Sheets that contain sulfur: ionisation energy, electron affinity and minimum direct gap

Here is a table of 6 sheets that contain sulfur with their ionisation energy, electron affinity and minimum direct gap, all calculated with PBE+D4 in VASP 6.6.1. The atomic positions and cell shapes were taken from a prior PBE+D3(BJ) relaxation.

```
crystal                     form  ionisation energy (eV)  electron affinity (eV)  minimum direct gap (eV)
In2SeS                  2 layers                     5.8                     4.5                      1.3
Ga2SeS                  2 layers                     5.7                     3.9                      1.8
InS                     4 layers                     5.9                     4.8                      1.1
GaS       turned 180°, S over Ga                     6.0                     3.9                      2.2
BiSbS2I2                2 layers                     5.5                     4.0                      1.5
In3Se2S             single layer                     6.1                     4.4                      1.8
```

Among the crystals, 3 contain indium. Their average electron affinity is 4.6 eV, against 3.9 eV for the rest of the table. In most cases, a crystal whose electron affinity is larger has a minimum direct gap that is smaller. The trend does not hold everywhere. In3Se2S has a larger electron affinity than BiSbS2I2 (4.4 eV vs. 4.0 eV), and still its minimum direct gap (1.8 eV) is larger than that of BiSbS2I2 (1.5 eV).